Data for point defects in crystals that contain molybdenum: outward shift of the neighbours and maximum shift of a host atom

Listed below are the outward shift of the neighbours and maximum shift of a host atom of 17 point defects in crystals that contain molybdenum. All values were obtained from calculations with PET-OMAD-S+D3(BJ) in UPET.

```
crystal     crystal structure                                                            defect  mean outward shift of neighbours (Å)  max. shift of a host atom (Å)
MoTeSe                  P-6m2                       Mo vacancy (next to 6 Te), cell of 23 atoms                                  -0.1                          0.150
W3MoS8                   Imm2                         S vacancy (site 2 of 4), cell of 23 atoms                                   0.0                          0.039
WMo3Se4S4                P3m1                        Se vacancy (site 1 of 4), cell of 35 atoms                                   0.0                          0.042
W3MoTe2Se6                 Pm        Se-on-Te antisite (next to 2 Mo and 1 W), cell of 24 atoms                                   0.0                          0.038
WMoS4                   P-3m1                                Mo-on-W antisite, cell of 48 atoms                                   0.0                          0.006
W2Mo2Se5S3                 Pm                         S vacancy (site 1 of 3), cell of 23 atoms                                   0.0                          0.070
WMoSeS3                  P3m1                                Mo-on-W antisite, cell of 24 atoms                                   0.0                          0.004
WMo3S8                  P-6m2                                       W vacancy, cell of 47 atoms                                   0.0                          0.066
WMoSe4                  P-3m1                               Se-on-Mo antisite, cell of 36 atoms                                   0.1                          0.167
W3MoSe2S6                  Cm                  S-on-Se antisite (next to 3 W), cell of 36 atoms                                   0.0                          0.028
WMoSe2S2                 P3m1                        Se vacancy (next to 3 W), cell of 23 atoms                                   0.0                          0.037
MoS2                 P6_3/mmc                                S-on-Mo antisite, cell of 24 atoms                                   0.0                          0.051
Mo2TeSe2S                P3m1        Te-on-Mo antisite (next to 3 S and 3 Se), cell of 24 atoms                                   0.2                          0.179
W2MoSi6                  C222  Mo-on-Si antisite (next to 3 Mo, 5 Si and 2 W), cell of 36 atoms                                   0.0                          0.082
Mo4Se3S5                 P3m1                  Se-on-S antisite (site 5 of 5), cell of 36 atoms                                   0.0                          0.050
W3MoSe6S2                P3m1                        Se vacancy (site 3 of 6), cell of 35 atoms                                  -0.1                          0.068
MoSi2                  P6_222                                      Mo vacancy, cell of 26 atoms                                  -0.1                          0.115
```

- The smallest maximum shift of a host atom is obtained for the Mo-on-W antisite in WMoSeS3, with 0.004 Å, and the largest for the Te-on-Mo antisite in Mo2TeSe2S, with 0.179 Å.
- Within this table, the outward shift of the neighbours gives no clear indication of the maximum shift of a host atom.
- For the 3 crystals that contain tellurium, the mean maximum shift of a host atom is 0.122 Å. For the remaining crystals it is 0.059 Å.